The table lists the densities of states near the Fermi level of 19 crystals that contain niobium, calculated with PBEsol in Elk 10.4.9. The geometries come from an earlier relaxation with PBE. No calculation is needed for the mean atomic mass: the formula gives it.

| crystal | DOS within 0.2 eV of the Fermi level (states/eV per atom) | mean atomic mass (u) |
|---|---|---|
| NbAlRu2 (Heusler) | 0.07 | 80.51 |
| Ta7Nb (Im-3m) | 1.41 | 169.94 |
| NbN (rock salt) | 0.49 | 53.46 |
| TaNbC (P3m1) | 0.30 | 95.29 |
| NbN (WC type) | 0.12 | 53.46 |
| NbRe (Cmmm) | 0.58 | 139.56 |
| NbMo (Cmmm) | 0.63 | 94.43 |
| Nb2C (CdI2 type) | 0.47 | 65.94 |
| NbAg7 (Im-3m) | 1.65 | 106.00 |
| TiNbCN (P4/mmm) | 0.39 | 41.70 |
| NbAgRu2 (Heusler) | 1.31 | 100.73 |
| NbAl3 (I4/mmm) | 0.14 | 43.46 |
| NbGe2Sn (P-4m2) | 0.76 | 89.22 |
| TaNbS8 (P422) | 0.25 | 53.03 |
| NbMo (R-3m) | 0.90 | 94.43 |
| NbReB (Fmmm) | 0.67 | 96.64 |
| NbW (Cmmm) | 0.65 | 138.37 |
| NbWO4 (I-4m2) | 0.25 | 56.79 |
| NbAl2Ru3 (P-3m1) | 0.46 | 75.01 |

The density of states near the Fermi level ranges from 0.07 states/eV per atom for NbAlRu2 to 1.65 states/eV per atom for NbAg7. The density of states near the Fermi level mostly rises with the mean atomic mass: a higher mean atomic mass tends to come with a higher density of states near the Fermi level. Compare NbAlRu2 and TiNbCN: the mean atomic mass is 80.51 u against 41.70 u, so higher for NbAlRu2, but the density of states near the Fermi level of NbAlRu2, 0.07 states/eV per atom, is lower than the 0.39 states/eV per atom of TiNbCN. Averaged over the 3 crystals that contain aluminium, the density of states near the Fermi level is 0.22 states/eV per atom, against 0.68 states/eV per atom for the remainder.